We calculated the mean nearest-neighbour distance and density of 12 crystals of space group P-6 with SevenNet-l3i5, using SevenNet, and list them in the table. Unlike the other columns, the mean atomic mass is not calculated but taken from the chemical formula.

| crystal | mean nearest-neighbour distance (Å) | density (g/cm³) | mean atomic mass (u) |
|---|---|---|---|
| TlPd6BBi | 2.51 | 12.0 | 118.1 |
| Ta3Co3SiGe2 | 2.44 | 11.8 | 99.2 |
| HfMoN2 | 2.08 | 10.8 | 75.6 |
| ZrWN2 | 2.15 | 10.5 | 75.8 |
| Pd6SiGe2 | 2.50 | 9.8 | 90.2 |
| Fe3Rh3Si2Ge | 2.46 | 8.1 | 67.2 |
| Zr3Co3SiGe2 | 2.55 | 7.5 | 69.3 |
| ZrTiO2 | 2.11 | 6.2 | 42.8 |
| BaZnBO3F | 1.79 | 4.7 | 40.1 |
| Si3Ge3N8 | 1.78 | 4.2 | 29.6 |
| BaMgBO3F | 1.78 | 4.1 | 34.2 |
| V3Al3N8 | 1.80 | 3.2 | 24.7 |

On the whole, the mean atomic mass is higher where the mean nearest-neighbour distance is larger, although the rule is not strict. Not every pair fits, however. Compared with Ta3Co3SiGe2, Zr3Co3SiGe2 has the larger mean nearest-neighbour distance, 2.55 Å against 2.44 Å, and still its mean atomic mass of 69.3 u is lower than the 99.2 u of Ta3Co3SiGe2.